The table below lists the lattice parameter c and mean nearest-neighbour distance of 9 crystals of space group P1 that contain nitrogen, calculated with PET-MAD-S 1.6 in UPET.

```
crystal        c (Å)  mean nearest-neighbour distance (Å)
Al7GaP4N4     6.9931                               2.0287
TaNbN         5.3222                               2.1529
ScAl2InN4     8.3521                               1.9411
In8SbAs4PN2   8.2574                               2.4065
Mg4SiGe2SnN8  6.6532                               1.8901
ScGa4In3N8    6.6976                               1.9982
CuAsN2        6.5209                               1.8281
Al3Ga5N8      6.3077                               1.9071
Al4B2P5N      6.1191                               1.9429
```

- Among the entries, ScAl2InN4 has the largest lattice parameter c, at 8.3521 Å, and TaNbN has the smallest lattice parameter c, at 5.3222 Å.
- Knowledge of the mean nearest-neighbour distance of a crystal in this table gives little indication of its lattice parameter c.
- Although the mean nearest-neighbour distance of ScAl2InN4 (1.9411 Å) is close to that of Al4B2P5N (1.9429 Å), the two differ clearly in lattice parameter c, with 8.3521 Å against 6.1191 Å.